**Calculated mean nearest-neighbour distance and density for crystals that contain tin**

For 16 crystals that contain tin, we calculated the mean nearest-neighbour distance and density with PBEsol, using VASP 6.6.1. The results are collected in the table that follows.

\begin{tabular}{lrrr}
\hline
crystal & structure & mean nearest-neighbour distance (Å) & density (g/cm³) \\
\hline
AgSn & CsCl type & 3.02 & 8.847 \\
NbAg5Sn2 & Pmm2 & 2.86 & 9.878 \\
Pt3Sn & Cu3Au type & 2.83 & 18.187 \\
FeSn & CsCl type & 2.67 & 9.881 \\
Cu3AuSn4 & C2/m & 2.59 & 9.245 \\
Ni2CuAgSn4 & P2/m & 2.58 & 8.606 \\
ZnSnPbSe4 & I-4 & 2.56 & 5.522 \\
Cd2GeSnAs4 & P1 & 2.51 & 5.544 \\
Be2GeSnSb4 & I-4 & 2.51 & 5.486 \\
AlCu5AgSn & R3m & 2.49 & 8.546 \\
Cd2GeSnP4 & P1 & 2.40 & 4.725 \\
Si5Sn & P-6m2 & 2.39 & 3.243 \\
SiSnPbC & Pm & 2.36 & 6.788 \\
Si7Sn3C2 & P3m1 & 2.25 & 3.811 \\
Ge2SnO3 & P4/mmm & 2.14 & 6.465 \\
BaGe3SnO9 & P-6c2 & 1.84 & 4.784 \\
\hline
\end{tabular}

The highest density belongs to Pt3Sn (18.187 g/cm³), while Si5Sn has the lowest (3.243 g/cm³). As a rule of thumb, the density follows the mean nearest-neighbour distance here. A crystal whose mean nearest-neighbour distance is larger mostly has a density that is higher. One exception is Be2GeSnSb4. Its mean nearest-neighbour distance of 2.51 Å is larger than the 2.36 Å of SiSnPbC, but its density, at 5.486 g/cm³, is lower than that of SiSnPbC, at 6.788 g/cm³.

A calculation of this sort does not reveal whether all of these crystals can be synthesised. Several may exist only on paper.